Crystals that contain bismuth: calculated effective hole mass, band gap and formation energy

For 10 crystals that contain bismuth, the effective hole mass, band gap and formation energy were calculated with PBEsol using GPAW, and the values are given below. Unlike the other columns, the mean atomic mass follows directly from the formula.

| crystal | structure | hole mass (mₑ) | band gap (eV) | mean atomic mass (u) | formation energy (eV/atom) |
|---|---|---|---|---|---|
| CsKAgBiI5Br | Imm2 | 0.299 | 0.639 | 120 | −1.0330 |
| Ca3BiN | Pm-3m | 0.113 | 0.345 | 69 | −1.1004 |
| LiTl2BiCl6 | P4/mmm | 0.182 | 1.448 | 84 | −1.1392 |
| NbPb2BiO6 | Amm2 | 0.605 | 1.501 | 81 | −1.6742 |
| Li9BiSb2 | Immm | 0.255 | 0.592 | 43 | −0.6217 |
| CsKAgBiI2Br4 | I-4m2 | 0.297 | 0.805 | 106 | −1.1397 |
| NaBiSe2 | R3m | 0.347 | 1.238 | 97 | −0.5134 |
| Li2InBiS4 | C2/m | 0.542 | 1.282 | 58 | −0.8565 |
| Sr2TaBiO6 | C2/m | 0.484 | 2.246 | 66 | −2.5905 |
| ScAg2BiS4 | P2/m | 0.194 | 0.524 | 75 | −0.7225 |

A tendency is seen for the effective hole mass to rise with the band gap: a larger band gap mostly goes with a larger effective hole mass. One exception is given by LiTl2BiCl6, whose band gap (1.448 eV) is larger than that of CsKAgBiI5Br (0.639 eV) while its effective hole mass (0.182 mₑ) is smaller than that of CsKAgBiI5Br (0.299 mₑ).

With PBEsol, band gaps are usually obtained that are smaller than the measured values.